Calculations with PBEsol in Quantum ESPRESSO gave the mean nearest-neighbour distance and density of states near the Fermi level of 7 crystals of space group P-3m1, which the table reports.

```
crystal   mean nearest-neighbour distance (Å)  DOS within 0.2 eV of the Fermi level (states/eV per atom)
Ti3Nb3C4                               2.1199                                                        0.4
HfTa2O6                                2.1217                                                        0.3
TiNb2N3                                2.1485                                                        0.4
Ti2NCl                                 2.2226                                                        0.7
Zr2TaC3                                2.2742                                                        0.3
CoNi2Si6                               2.2916                                                        0.2
NbW2                                   2.7562                                                        0.4
```

The mean nearest-neighbour distance ranges from 2.1199 Å for Ti3Nb3C4 to 2.7562 Å for NbW2. Ordering the crystals by mean nearest-neighbour distance gives no recognisable order in the density of states near the Fermi level.